Point defects in crystals that contain tin: substitution energy, distance to the site's neighbours and maximum gap near the Fermi level

The following table gives calculated values of substitution energy, distance to the site's neighbours and maximum gap near the Fermi level for 16 point defects in crystals that contain tin. All calculations used r2SCAN and were run in the unnamed code.

```
crystal      crystal structure                             defect  substitution energy (eV)  mean distance to neighbours (Å)  max. gap near the Fermi level (eV)
Cu2ZnSnS4                  I-4         Sc-doped, cell of 32 atoms                    −3.168                            2.450                               0.698
GeSnO4                    Cmmm          V-doped, cell of 24 atoms                    −2.621                            1.946                               1.235
Cd3Cu2Sn3O8                 C2         Al-doped, cell of 32 atoms                    −2.370                            1.798                               0.797
Cs2SnI5Br                 I4mm         Nb-doped, cell of 36 atoms                    −1.001                            2.779                               0.660
Sn3Se5S                      –  Cl-doped, sheet, cell of 27 atoms                    −0.723                            2.812                               1.166
Si4Ge5Sn                 I-4m2         Al-doped, cell of 30 atoms                     0.128                            2.464                               0.361
BaAu2SnS4               C222_1         In-doped, cell of 32 atoms                     0.182                            2.491                               1.158
MgSnAsP             I2_12_12_1         In-doped, cell of 32 atoms                     0.516                            2.597                               1.330
IrSnSe                  P2_1/c         As-doped, cell of 36 atoms                     0.623                            2.567                               0.318
SnS2                     Fd-3m         Ru-doped, cell of 24 atoms                     0.720                            2.402                               0.685
ZrPdSn            half-Heusler         Al-doped, cell of 24 atoms                     0.871                            2.692                               0.599
ZnSnAs2                  I-42d         Cu-doped, cell of 32 atoms                     0.974                            2.377                               0.211
Cu4SnP10                   R3m         Se-doped, cell of 30 atoms                     1.023                            2.395                               0.503
BeCdSn2P4                  I-4         Sb-doped, cell of 32 atoms                     1.569                            2.561                               0.965
Zn3Al2SnO8                  Cm         Ga-doped, cell of 28 atoms                     2.938                            1.928                               2.210
SnO2                      Pa-3         Te-doped, cell of 24 atoms                     3.346                            2.167                               1.899
```

Plotting the distance to the site's neighbours against the maximum gap near the Fermi level for these entries gives no recognizable trend. The maximum gap near the Fermi level ranges from 0.211 eV for Cu-doped ZnSnAs2 to 2.210 eV for Ga-doped Zn3Al2SnO8. Of the crystals in the table, 4 contain oxygen. Their mean maximum gap near the Fermi level is 1.535 eV, against 0.721 eV for the others. The defect energies are for neutral defects, with atoms exchanged with the pure elements.